Table of band gaps: crystals that contain phosphorus

The band gaps below were calculated for 9 crystals that contain phosphorus with PBE, using PySCF. Structures were relaxed beforehand with PBEsol. The mean atomic mass is not a calculated result. It follows from the formula. With PBE, calculated band gaps tend to be smaller than measured ones.

| crystal | mean atomic mass (u) | band gap (eV) |
|---|---|---|
| MoP (WC type) | 63.5 | 0.00 |
| AlSb3P4 (P-4m2) | 64.5 | 0.00 |
| GaIn2SbP2 (P3m1) | 80.5 | 0.00 |
| In2BiP (R3m) | 117.4 | 0.00 |
| Al2SbP (P3m1) | 51.7 | 0.22 |
| Al2SbP (R3m) | 51.7 | 0.38 |
| AlIn3AsP3 (Cm) | 67.4 | 0.95 |
| AlInP2 (R3m) | 50.9 | 1.41 |
| GaP (zinc blende) | 50.3 | 1.62 |

A larger band gap tends to go with a lower mean atomic mass. AlIn3AsP3 and MoP break the pattern. The band gap of AlIn3AsP3 is larger (0.95 eV against 0.00 eV), but its mean atomic mass is higher (67.4 u against 63.5 u). The 4 crystals that contain antimony have a mean band gap of 0.15 eV. The others average 0.80 eV.